### A table of volume per atom and density for crystals that contain manganese

The values in the table below are the volume per atom and density of 18 crystals that contain manganese, calculated with r2SCAN using VASP.

\begin{tabular}{lrrr}
\hline
crystal & structure & volume per atom (Å³) & density (g/cm³) \\
\hline
MnN & zinc blende & 9.5 & 6.05 \\
CaMnO3 & cubic perovskite & 10.4 & 4.59 \\
MnAlCo2 & Pm-3m & 11.5 & 7.20 \\
Mn3MoO6 & R-3 & 11.6 & 5.12 \\
MnCr3Ga2 & Amm2 & 12.0 & 8.09 \\
Mn4Fe8CoNi3 & I4mm & 12.0 & 7.79 \\
Mn3CrCo4Ge4 & C2/m & 12.7 & 8.09 \\
MnH4Cl2O2 & C2/m & 12.9 & 2.32 \\
MnCr3GaIn & P4mm & 13.1 & 8.37 \\
Mn2CoGe & F-43m & 13.2 & 7.60 \\
Ti3TaMn4 & Fmmm & 13.3 & 8.48 \\
ZrMn4Al8 & I4/mmm & 13.9 & 4.84 \\
MnZnSb2O7 & C2 & 14.3 & 5.04 \\
Th2MnN3 & Immm & 14.5 & 10.71 \\
Sc2MnAlC & P4/mmm & 15.3 & 3.99 \\
Cs4MnNi3F12 & R-3m & 16.1 & 5.10 \\
MgMn6GeSn5 & P6mm & 18.7 & 6.98 \\
Mn2GaAgSe4 & I-42m & 25.2 & 4.97 \\
\hline
\end{tabular}

Sorting the table by volume per atom does not bring the density into any recognisable order. To get the density, divide the mean atomic mass by the volume per atom. Taking the mass in u and the volume in Å³, the result times 1.6605 is the density in g/cm³. Although the volume per atom of MnH4Cl2O2 (12.9 Å³) is close to that of MnCr3GaIn (13.1 Å³), the two crystals are quite far apart in density, with 2.32 g/cm³ against 8.37 g/cm³. If you separate out the 3 crystals that contain gallium, their mean volume per atom is 16.8 Å³, against 13.3 Å³ for the remaining ones.